Surface energy and work function in films that contain germanium

The table below lists the surface energy and work function of 8 films that contain germanium, all calculated with PBE in Quantum ESPRESSO.

```
crystal             crystal structure    film  surface energy (J/m²)  work function (eV)
Zr2Pt2SiGe(11-20)                 R3m   6.5 Å                  1.911                4.01
Si6GeC(010)                        Cm   9.3 Å                  1.235                4.88
Zr2Si3Ge(001)                    C2/m  22.3 Å                  1.232                4.19
ZrGe(10-10)                 NiAs type  13.2 Å                  1.136                4.32
CaPd2Ge2(100)                  I4/mmm   8.7 Å                  0.936                4.03
ScAuGe(100)                    P4/nmm  11.9 Å                  0.742                3.75
Ba3Al3SiGe2(10-10)                R32   8.7 Å                  0.734                3.29
Sr2Ge(110)                       Pnma   8.8 Å                  0.545                2.62
```

Of all the crystals in the table, Zr2Pt2SiGe(11-20) has the highest surface energy, at 1.911 J/m², and Sr2Ge(110) has the lowest, at 0.545 J/m². There is a general tendency in the table for a higher surface energy to go along with a larger work function. Compare Zr2Pt2SiGe(11-20) and ZrGe(10-10): the surface energy is higher for Zr2Pt2SiGe(11-20) (1.911 J/m², against 1.136 J/m²), while the work function is smaller (4.01 eV, against 4.32 eV). Of the crystals in the table, 3 contain zirconium. Their mean surface energy is 1.426 J/m², against 0.838 J/m² for the others.